# Computed values of mean nearest-neighbour distance and surface energy for films with (101) faces that contain silicon

Listed here are the mean nearest-neighbour distance and surface energy of 6 films with (101) faces that contain silicon, each value calculated with MACE-MPA-0 in MACE.

```
crystal	crystal structure	film	mean nearest-neighbour distance (Å)	surface energy (J/m²)
Co5Si3Ge2(101)	P4/mmm	10.8 Å	2.329	1.1
NiRuSi4(101)	P4/mmm	9.5 Å	2.355	1.2
Hf2Si(101)	I4/mcm	10.0 Å	2.703	2.0
WSi2(101)	I4/mmm	9.0 Å	2.547	2.3
CoPtSi4(101)	P4/mmm	9.6 Å	2.341	1.2
MnSi2(101)	I4/mcm	5.4 Å	2.331	1.3
```

The surface energy ranges from 1.1 J/m² for Co5Si3Ge2(101) to 2.3 J/m² for WSi2(101). Crystals with a higher surface energy mostly have a larger mean nearest-neighbour distance as well. One deviation concerns MnSi2(101) and NiRuSi4(101): with 1.3 J/m² against 1.2 J/m², MnSi2(101) has the higher surface energy, yet its mean nearest-neighbour distance, 2.331 Å, is smaller than the 2.355 Å of NiRuSi4(101).